### Table of volume per atom and density for crystals of three elements

Using UPET and PET-MAD-S 1.6, we obtained the volume per atom and density of 12 crystals of three elements, listed in the table that follows.

```
crystal   structure  volume per atom (Å³)  density (g/cm³)
Sc3Al2N5     I4/mmm                10.223             4.20
ZnMoO4       I4_1/a                11.222             5.56
CdSnO3         Pnma                12.120             7.65
Cu6SeC        P-6m2                12.837             7.64
Al6Cu2Ru     I4/mmm                16.215             4.44
YH2Cl        P6/mmm                16.860             3.11
ThAlRh        P-62m                20.649             9.70
Li2MgSn    P6_3/mmc                21.599             3.02
Pd2IN          P4_2                21.608             6.80
Ag2BrCl        Imma                22.859             6.01
Ga3Sb2As       P3m1                26.866             5.43
Cs2PbCl6      Fm-3m                32.548             3.89
```

We find no clear relation between the density and the volume per atom in this table. The density follows directly from two quantities: the mean atomic mass and the volume per atom. Their ratio, taken in u per Å³ and multiplied by 1.6605, gives g/cm³. The density is highest for ThAlRh (9.70 g/cm³) and lowest for Li2MgSn (3.02 g/cm³).